**Calculated maximum atomic spin moments of crystals of four elements**

The table below gives the calculated maximum atomic spin moments of 12 crystals of four elements, obtained with PBEsol in VASP. The crystal structures had been relaxed beforehand with PBE. The mean atomic mass is not a calculated result but follows from the formula.

```
crystal,structure,max. spin moment of an atom (μB),mean atomic mass (u)
Sr2LaRuO6,R-3,2.0,51.1
Sc3InFe2S8,R-3m,3.3,44.1
FeCoNi4B6,Cm,0.7,34.5
MnZnPI,Cm,4.0,69.5
CeCuAgGe2,I-4m2,0.7,91.4
CaCdCoAs2,I-4m2,1.3,72.3
KHf2TiO6,Fm-3m,1.2,54.0
MgMnZnN3,Cc,1.7,31.1
Fe2NiPdPt2,P1,3.0,111.2
K4IrRuO6,C2,0.9,45.5
VCo2MoSi2,Fmm2,0.0,53.5
Co2NiRhP2,P-62m,0.4,56.9
```

At the top end, MnZnPI reaches a maximum atomic spin moment of 4.0 μB, and at the bottom end VCo2MoSi2 has 0.0 μB. The mean atomic mass and the maximum atomic spin moment do not appear to be related here in any clear way. Averaged over the 4 crystals that contain cobalt, the maximum atomic spin moment is 0.6 μB. For the others it is 2.1 μB.